For 9 point defects in crystals that contain tellurium, maximum gap near the Fermi level and outward shift of the neighbours were calculated with rev-vdW-DF2 using VASP 6.6.1 and are tabulated below.

```
crystal     crystal structure                                                                defect  max. gap near the Fermi level (eV)  mean outward shift of neighbours (Å)
WMo3Te8                  Imm2                      W-on-Mo antisite (site 2 of 2), cell of 24 atoms                               0.735                                  0.00
Sc2Ge2Te5               P-3m1                                   Ge-on-Sc antisite, cell of 36 atoms                               0.674                                  0.03
W2TeS3                   P3m1                      Te-on-W antisite (next to 6 S), cell of 24 atoms                               0.507                                  0.14
BiSbTe2Se                P2/m                                          Sb vacancy, cell of 29 atoms                               0.416                                  0.05
GeBiSb3Te7               P3m1                            Sb vacancy (site 1 of 3), cell of 35 atoms                               0.367                                 -0.03
MnBi2Te4                 R-3m  Mn vacancy, +3% biaxial strain in the (0001) plane, cell of 27 atoms                               0.252                                  0.08
W2Mo2TeSe7                 Pm                     Mo-on-Se antisite (site 2 of 7), cell of 24 atoms                               0.243                                 -0.05
Sb2Te3                   R-3m                                          Sb vacancy, cell of 34 atoms                               0.243                                 -0.05
ScGe2SbTe5               P3m1                     Sb-on-Ge antisite (site 1 of 2), cell of 36 atoms                               0.231                                  0.08
```

These entries show no clear dependence of the outward shift of the neighbours on the maximum gap near the Fermi level. The maximum gap near the Fermi level ranges from 0.231 eV for the Sb-on-Ge antisite in ScGe2SbTe5 to 0.735 eV for the W-on-Mo antisite in WMo3Te8. Averaged over the 4 crystals that contain antimony, the maximum gap near the Fermi level is 0.314 eV. Over the others it is 0.482 eV.